Using r2SCAN in the unnamed plane-wave code, we computed the mean nearest-neighbour distance, band gap and density of 10 crystals of four elements. The table summarizes what came out.

| crystal | structure | mean nearest-neighbour distance (Å) | band gap (eV) | density (g/cm³) |
|---|---|---|---|---|
| AlGa2SbAs2 | P3m1 | 2.49 | 0.27 | 4.9 |
| ZrTa2CrW2 | C2/m | 2.71 | 0.00 | 14.0 |
| HfSi4GeN8 | Pm | 1.76 | 3.31 | 4.8 |
| Ca2ZrSnO6 | Fm-3m | 2.19 | 4.55 | 4.8 |
| CdCu2GeSe4 | I-42m | 2.44 | 0.16 | 5.6 |
| Ge2SnPbSe4 | P4/mmm | 2.95 | 0.00 | 6.4 |
| Pb6Te3SeS2 | Pmmm | 3.09 | 0.49 | 7.8 |
| Zn2Ge2SbP3 | C2 | 2.38 | 1.01 | 4.7 |
| AlCuWMo | F-43m | 2.67 | 0.00 | 10.5 |
| RbCa2Nb3O10 | P4/mmm | 2.06 | 2.09 | 4.4 |

The table shows a positive tendency between mean nearest-neighbour distance and density. A larger mean nearest-neighbour distance mostly comes with a higher density. Ge2SnPbSe4 and AlCuWMo go against this tendency. The mean nearest-neighbour distance of Ge2SnPbSe4 (2.95 Å) is larger than that of AlCuWMo (2.67 Å), yet its density (6.4 g/cm³) is lower than the density of AlCuWMo (10.5 g/cm³). The mean nearest-neighbour distance spans a range from 1.76 Å for HfSi4GeN8 up to 3.09 Å for Pb6Te3SeS2.